This table collects calculated values for 12 crystals of space group F-43m. The properties shown are Poisson's ratio and refractive index, and every value comes from PBE calculations in VASP.

| crystal | Poisson's ratio | long-wavelength refractive index |
|---|---|---|
| SiCO4 | 0.326 | 1.525 |
| CsLiCrO4 | 0.336 | 1.639 |
| CsKGaAgF6 | 0.398 | 1.568 |
| TiSiO4 | 0.393 | 1.612 |
| BaSrLiReO6 | 0.280 | 2.186 |
| BaSrHfTiO6 | 0.246 | 2.312 |
| SnSiO4 | 0.400 | 1.499 |
| TiGeO4 | 0.398 | 1.629 |
| KNaNbSbO6 | 0.231 | 2.180 |
| Mg4SiSnO8 | 0.278 | 1.840 |
| RbKHfCl6 | 0.285 | 1.660 |
| CsRbSiF6 | 0.324 | 1.386 |

As a rule, crystals with a higher refractive index have a lower Poisson's ratio, though the rule does not hold in every case. We can see an exception when we compare TiGeO4 with CsRbSiF6. TiGeO4 has the higher refractive index (1.629 against 1.386), and yet its Poisson's ratio of 0.398 is higher than the 0.324 of CsRbSiF6. It is instructive to compare SiCO4 with SnSiO4. Their refractive index is almost the same (1.525 and 1.499), yet the Poisson's ratio is 0.326 for SiCO4 and 0.400 for SnSiO4.